**Volume per atom and band gap of crystals that contain scandium**

The table lists the volume per atom and band gap of 11 crystals that contain scandium, calculated with r2SCAN in VASP.

```
crystal,structure,volume per atom (Å³),band gap (eV)
ScAl2InAs4,P4/mmm,20.2,0.000
KScTi2O6,P4/mmm,11.3,1.805
CuScO2,P6_3/mmc,12.8,2.620
ScAl3Ga2N6,C2/m,9.2,3.424
Y2Sc2InN5,C2/m,13.0,1.164
Sc8TeSe7,C2/m,21.2,0.000
ScTa,P-3m1,20.7,0.000
ScZnInO4,R3m,12.7,2.285
LaSc2AlO6,R3,11.5,4.851
Sc2Ag2Sn,P4/mbm,20.6,0.000
ScCuSe2,R-3m,25.1,1.202
```

- On the whole, the band gap is smaller where the volume per atom is larger.
- Against this tendency, ScCuSe2 has a larger volume per atom than ScAl2InAs4 (25.1 Å³ against 20.2 Å³) and still a larger band gap (1.202 eV against 0.000 eV).
- Although KScTi2O6 and LaSc2AlO6 match closely in volume per atom, at 11.3 Å³ and 11.5 Å³, their band gap is clearly different, 1.805 eV against 4.851 eV.
- The 4 crystals that contain oxygen have a mean volume per atom of 12.1 Å³. For the others, the mean is 18.6 Å³.
- At the top of the range of volume per atom is ScCuSe2 with 25.1 Å³. At the bottom is ScAl3Ga2N6 with 9.2 Å³.